### Calculated distance to the site's neighbours and change in volume per atom for point defects in crystals that contain oxygen

MACE 0.3.16 was used with MACE-MPA-0+D3(BJ) for all entries. The table holds distance to the site's neighbours and change in volume per atom. It covers 16 point defects in crystals that contain oxygen.

```
crystal     crystal structure                      defect  mean distance to neighbours (Å)  change in volume (%)
MgZnW2O8                   P2   V-doped, cell of 24 atoms                           1.9405                  -1.9
ScGaIn2O6                  R3  Si-doped, cell of 40 atoms                           1.8558                  -1.7
HgO                      Pnma  Bi-doped, cell of 32 atoms                           2.2755                  -1.5
MgZn4O5                   R3m                    6.25% Al                           1.8040                  -0.7
Zn3Pb5O8                 P4mm  Sb-doped, cell of 32 atoms                           2.1096                  -0.6
SrTiO3       cubic perovskite  Cu-doped, cell of 35 atoms                           1.9602                  -0.6
Mg3Zn2O5                 R-3m  Cu-doped, cell of 40 atoms                           2.1509                   0.1
ZnAl2SiO6               P-3m1  Ga-doped, cell of 40 atoms                           2.0291                   0.1
BaSrZrHfO6             P4/mmm  In-doped, cell of 40 atoms                           2.1375                   0.4
BaTiO3                   Amm2  Ag-doped, cell of 40 atoms                           2.1540                   1.1
ZrO2                   P2_1/c  Au-doped, cell of 24 atoms                           2.2529                   1.5
MgO                 rock salt  As-doped, cell of 54 atoms                           2.2033                   1.7
ZrTi3O8                    Cm  Cl-doped, cell of 36 atoms                           2.5151                   2.8
MgZn2O3                    R3  In-doped, cell of 24 atoms                           2.0961                   3.1
Mg2GeSnO6                  R3  Sb-doped, cell of 40 atoms                           2.2959                   3.7
YInO3                     R32   P-doped, cell of 30 atoms                           2.6793                   4.5
```

P-doped YInO3 has the largest change in volume per atom in the table, at 4.5 %. V-doped MgZnW2O8 has the smallest, at -1.9 %. The distance to the site's neighbours tends to follow the change in volume per atom. Crystals whose change in volume per atom is larger mostly have a distance to the site's neighbours that is larger. Not every pair fits. In-doped MgZn2O3 has the larger change in volume per atom, 3.1 % compared with -1.5 % for Bi-doped HgO. Its distance to the site's neighbours, 2.0961 Å, is smaller than the 2.2755 Å of Bi-doped HgO.